Calculated maximum zone-centre phonon frequency without LO shift and band gap of crystals of space group P31m

The maximum zone-centre phonon frequency without LO shift and band gap of 7 crystals of space group P31m have been calculated with PBEsol, using VASP. The results are collected in the following table.

```
crystal      max. phonon at Γ, no LO shift (cm⁻¹)  band gap (eV)
GaSb5As2N4                                 559.38          0.000
Al6P5N                                     602.94          1.419
B6Sb5P                                     697.31          0.686
Al5InP6                                    443.58          1.747
Si5PbC6                                    876.84          2.030
AlGa2In3As6                                331.74          0.000
CdHg5Te6                                   147.85          0.000
```

Crystals with a higher maximum zone-centre phonon frequency without LO shift tend to have a larger band gap as well. An exception is found in B6Sb5P and Al5InP6: the maximum zone-centre phonon frequency without LO shift of B6Sb5P is higher (697.31 cm⁻¹ against 443.58 cm⁻¹), yet its band gap is smaller (0.686 eV against 1.747 eV). Among the crystals, 3 contain phosphorus. Their mean band gap is 1.284 eV, against 0.507 eV for the remainder.